The table lists 7 crystals with the zinc-blende structure that contain carbon with their elastic constant C12, maximum zone-centre phonon frequency without LO shift and lattice parameter a. All values come from PET-OMAD-S calculations run in UPET.

| crystal | C12 (GPa) | max. phonon at Γ, no LO shift (cm⁻¹) | a (Å) |
|---|---|---|---|
| SnC | 93 | 554 | 5.03 |
| GeC | 111 | 656 | 4.56 |
| ZrC | 130 | 539 | 5.05 |
| SiC | 135 | 781 | 4.36 |
| TiC | 141 | 570 | 4.69 |
| TaC | 199 | 642 | 4.79 |
| WC | 265 | 602 | 4.66 |

Put the lattice parameter a next to the maximum zone-centre phonon frequency without LO shift. Where the lattice parameter a is larger, the maximum zone-centre phonon frequency without LO shift is mostly lower. TaC and TiC break the pattern. The lattice parameter a of TaC is larger: 4.79 Å against 4.69 Å. But its maximum zone-centre phonon frequency without LO shift is higher: 642 cm⁻¹ against 570 cm⁻¹. Take this series: SiC 781 cm⁻¹, GeC 656 cm⁻¹, SnC 554 cm⁻¹. One element steps down its group. With each step the maximum zone-centre phonon frequency without LO shift decreases. In the table, SiC has the highest maximum zone-centre phonon frequency without LO shift. That value is 781 cm⁻¹. At the other end sits ZrC, with 539 cm⁻¹.